Crystals of space group P-6m2, calculated net spin moments per atom

We calculated net spin moments per atom for 8 crystals of space group P-6m2 with r2SCAN, using VASP 6.6.1. The table gives the results. The crystal structures were relaxed beforehand with PBE+D3(BJ). Mean atomic masses follow from the chemical formulas and are not results of the calculations.

\begin{tabular}{lrr}
\hline
crystal & net moment per atom (μB) & mean atomic mass (u) \\
\hline
LiVBrN & 0.25 & 37.95 \\
ReMoTe4 & 0.16 & 132.09 \\
VMoSe4 & 0.16 & 77.13 \\
TiReSe2S2 & 0.16 & 76.02 \\
ReTeS & 0.13 & 115.29 \\
ReMoSe2S2 & 0.13 & 84.04 \\
TiReS4 & 0.12 & 60.39 \\
ReMo3S8 & 0.07 & 60.88 \\
\hline
\end{tabular}

The net spin moment per atom ranges from 0.07 μB for ReMo3S8 to 0.25 μB for LiVBrN. Across these crystals, the mean atomic mass gives no clear indication of the net spin moment per atom. The mean net spin moment per atom is 0.12 μB for the 5 crystals that contain sulfur and 0.19 μB for the remainder.